Each row of the table is one of 11 point defects in crystals that contain phosphorus. The maximum shift of a host atom and outward shift of the neighbours are given for each. The calculations used PBEsol and were run in VASP 6.6.1.

```
crystal,crystal structure,defect,max. shift of a host atom (Å),mean outward shift of neighbours (Å)
Al2GaIn2P5,Cm,"In vacancy (site 2 of 2), cell of 29 atoms",0.759,-0.4
Ga2InSbP2,I-4m2,"Ga vacancy, cell of 29 atoms",0.523,-0.3
GaBP2,R3m,"Ga vacancy, cell of 27 atoms",0.449,-0.3
AlGa3AsP3,R3m,"Ga vacancy, cell of 31 atoms",0.369,-0.2
Al4SbP3,Cm,"Al vacancy (site 4 of 4), cell of 31 atoms",0.219,-0.1
BaGaCuP2,I-4m2,"Ga-on-Cu antisite, cell of 25 atoms",0.149,0.0
AlIn3As2P2,Pm,"Al-on-In antisite (site 3 of 3), cell of 32 atoms",0.141,-0.1
Al2Ga4As3P3,P3m1,"P-on-Al antisite (next to 4 P), cell of 36 atoms",0.108,0.0
Al3As2P,P3m1,"P-on-Al antisite (next to 1 As and 3 P), +1.2% biaxial strain in the (0001) plane, cell of 24 atoms",0.086,0.0
In3AsP2,I-4m2,"P-on-As antisite, cell of 30 atoms",0.064,-0.1
AlGa2P3,P3m1,"P-on-Al antisite (site 2 of 2), cell of 36 atoms",0.040,0.0
```

Which crystal has the largest maximum shift of a host atom? It is the In vacancy in Al2GaIn2P5, at 0.759 Å. The smallest belongs to the P-on-Al antisite in AlGa2P3, at 0.040 Å. A rough rule holds in this set. A larger maximum shift of a host atom tends to come with a smaller outward shift of the neighbours. Treat it as a tendency only. Not every pair follows the trend. For the Ga-on-Cu antisite in BaGaCuP2 the maximum shift of a host atom is 0.149 Å and the outward shift of the neighbours is 0.0 Å. For the P-on-As antisite in In3AsP2 they are 0.064 Å and -0.1 Å. So the Ga-on-Cu antisite in BaGaCuP2 has the larger maximum shift of a host atom, but its outward shift of the neighbours is larger.